**Results for crystals of four elements: band gaps**

We calculated the band gaps of 12 crystals of four elements. The calculations used revPBE and were run in SIESTA. All structures come from an earlier relaxation with r2SCAN. The mean atomic mass comes from the formula, not from the calculations.

```
crystal     structure  band gap (eV)  mean atomic mass (u)
TaNbVN3         P-6m2          0.000                    61
PtRuSiGe         P2_1          0.000                    99
TaNbCN         P4/mmm          0.000                    75
ZrHf2TiSi4         Pm          0.000                    76
Mg3Hg3SeS5       P3m1          0.408                    76
Mg3Cd3SeS5       P3m1          1.503                    54
BaSrTi2O6        I4mm          1.831                    42
SrTi2PbO6        I4mm          2.007                    49
TiGeN2O            Cm          2.114                    33
Sr2ZrTiO6       Fm-3m          2.430                    41
Al3GaCd2S8         C2          2.782                    45
Sr2ZrHfO6      P4/mmm          3.440                    54
```

In general, a higher mean atomic mass goes with a smaller band gap. Compare Sr2ZrHfO6 with BaSrTi2O6. The mean atomic mass is 54 u for Sr2ZrHfO6 and 42 u for BaSrTi2O6. The band gap is 3.440 eV for Sr2ZrHfO6 and 1.831 eV for BaSrTi2O6, so it is larger for the crystal with the higher mean atomic mass. Mg3Hg3SeS5 and TaNbVN3 also break the trend. Mg3Hg3SeS5 has the higher mean atomic mass (76 u against 61 u), but its band gap is larger (0.408 eV against 0.000 eV). Of the crystals in the table, 5 contain oxygen. They average 2.364 eV in band gap. The remaining crystals average 0.670 eV.

revPBE usually gives band gaps that are smaller than measured values. Some of these crystals exist only on paper. The calculations do not show whether all of them can be made.